Calculated mean nearest-neighbour distance and surface energy of films with (001) faces

For 11 films with (001) faces, the following table gives the mean nearest-neighbour distance and surface energy as calculated with PET-OMAD-S in UPET 0.3.1.

```
crystal       crystal structure    film  mean nearest-neighbour distance (Å)  surface energy (J/m²)
PbBi(001)             rock salt   6.4 Å                                 3.04                    0.1
PbSe(001)             rock salt  12.4 Å                                 2.86                    0.2
ZrS(001)                 P4/nmm  21.4 Å                                 2.59                    0.3
PdSe2(001)                 Pa-3   6.3 Å                                 2.45                    0.3
GeTe(001)             rock salt   6.4 Å                                 2.69                    0.5
InN(001)              rock salt  11.6 Å                                 2.31                    0.8
WSiGe(001)                 C2/m   6.1 Å                                 2.60                    1.6
Pd(001)                     fcc  15.5 Å                                 2.73                    1.8
HfC(001)              rock salt   4.6 Å                                 2.19                    1.9
TiTaSi4(001)               P2/c   6.2 Å                                 2.44                    2.6
Sc2InN3(001)               Immm  14.4 Å                                 2.17                    2.7
```

The surface energy ranges from 0.1 J/m² for PbBi(001) to 2.7 J/m² for Sc2InN3(001). The table shows a general tendency for the surface energy to decrease as the mean nearest-neighbour distance increases, although not in every case. An exception is Pd(001): its mean nearest-neighbour distance of 2.73 Å is larger than that of PdSe2(001) (2.45 Å), while its surface energy of 1.8 J/m² is higher than that of PdSe2(001) (0.3 J/m²). With 2.59 Å and 2.60 Å, the mean nearest-neighbour distance of ZrS(001) and WSiGe(001) is almost equal, while the surface energy is 0.3 J/m² for ZrS(001) and 1.6 J/m² for WSiGe(001).